Below are band gaps for 6 crystals of space group P-6m2 that contain nitrogen, as obtained from calculations with LDA in GPAW. All structures were first relaxed with r2SCAN+D3(BJ) and then used as input. Mean atomic masses are derived from the formulas, not from the calculations.

```
crystal	mean atomic mass (u)	band gap (eV)
AlB7N8	13.42	2.3
B4PN3	14.53	0.3
Al4PN3	22.62	1.1
ZnSiN2	30.37	0.0
ZnGeN2	41.51	0.0
ZnSnN2	53.03	0.0
```

The mean band gap is 0.0 eV among the 3 crystals that contain zinc and 1.2 eV among the rest. The data show a tendency for band gap to decrease as mean atomic mass increases: entries with a higher mean atomic mass mostly have a smaller band gap. The tendency does not hold for Al4PN3 compared with B4PN3. With mean atomic mass values of 22.62 u and 14.53 u, their band gaps are 1.1 eV and 0.3 eV, so the band gap of Al4PN3 is larger.